Films that contain sulfur: band gap and electron affinity

For 14 films that contain sulfur, the table gives band gap and electron affinity as calculated with HSE06 in VASP 6.6.1. All structures come from an earlier relaxation with PBEsol, a different method.

```
crystal         crystal structure                    film  band gap (eV)  electron affinity (eV)
SnS(010)                     Pnma                   8.0 Å           1.68                     3.8
ZrHfS4(010)                P2_1/m                   5.6 Å           1.53                     4.0
ZnBeS2(11-20)                 R3m                   9.0 Å           3.70                     3.2
CdZnS2(11-20)                 R3m                   7.9 Å           3.14                     3.6
Cd2SeS(11-20)                P3m1                   4.2 Å           3.22                     3.4
TaCuS3(001)                  Pnma                  17.5 Å           1.21                     5.0
CdS(110)                rock salt                   9.5 Å           0.41                     4.9
CdHgTeS(11-20)                  –   9 Å, S at the surface           1.27                     4.6
GeS(11-20)                    R3m                  22.6 Å           0.91                     3.9
Ge3TeSeS(010)                  Cm                   4.0 Å           1.54                     3.7
HgS(110)              zinc blende                   6.2 Å           1.76                     4.3
ScInTeS(11-20)                  –  7 Å, Te at the surface           1.40                     3.6
Cu2GeS3(010)                   Cc                  16.7 Å           1.41                     4.4
InTlS2(11-20)                R-3m                   5.8 Å           1.66                     3.6
```

TaCuS3(001) shows the largest electron affinity here (5.0 eV), ZnBeS2(11-20) the smallest (3.2 eV). On the whole, the crystals with a larger band gap are those with a smaller electron affinity, with some exceptions. Compare HgS(110) with ScInTeS(11-20): HgS(110) has the larger band gap, 1.76 eV against 1.40 eV, and still its electron affinity (4.3 eV) is larger than that of ScInTeS(11-20) (3.6 eV).